I computed the band gap, density and lattice parameter a for 14 crystals of space group P4_2/mnm that contain oxygen with r2SCAN, using the unnamed code, and collect the results in the following table. I did not calculate the mean atomic mass. It is fixed by the chemical formula alone.

| crystal | band gap (eV) | density (g/cm³) | mean atomic mass (u) | a (Å) |
|---|---|---|---|---|
| Al2MoO6 | 1.2 | 4.73 | 27.32 | 4.49 |
| In2WO6 | 2.0 | 7.62 | 56.61 | 4.82 |
| Ti2Sn3O10 | 2.3 | 5.93 | 40.79 | 4.70 |
| In2MoO6 | 1.3 | 6.32 | 46.84 | 4.81 |
| CuO | 0.0 | 5.64 | 39.77 | 5.59 |
| Ga2MoO6 | 1.0 | 5.93 | 36.82 | 4.58 |
| MoO2 | 0.0 | 6.20 | 42.65 | 4.63 |
| MgSb2O6 | 2.1 | 5.99 | 40.42 | 4.67 |
| V2WO6 | 0.0 | 6.70 | 42.41 | 4.62 |
| SiO2 | 6.5 | 4.27 | 20.03 | 4.19 |
| NbO2 | 0.0 | 5.87 | 41.63 | 4.94 |
| WO2 | 0.0 | 10.86 | 71.95 | 4.96 |
| TaO2 | 0.0 | 10.06 | 70.98 | 4.96 |
| VO2 | 0.0 | 4.72 | 27.65 | 4.54 |

The lattice parameter a is largest for CuO, with 5.59 Å, and smallest for SiO2, with 4.19 Å. In most cases, the crystal with the higher mean atomic mass also has the larger lattice parameter a. I note an exception in In2MoO6 and CuO: In2MoO6 has the higher mean atomic mass (46.84 u, against 39.77 u for CuO), while its lattice parameter a of 4.81 Å is smaller than the 5.59 Å of CuO. When I follow one element down its group, the lattice parameter a increases without exception: Al2MoO6 4.49 Å, Ga2MoO6 4.58 Å, In2MoO6 4.81 Å.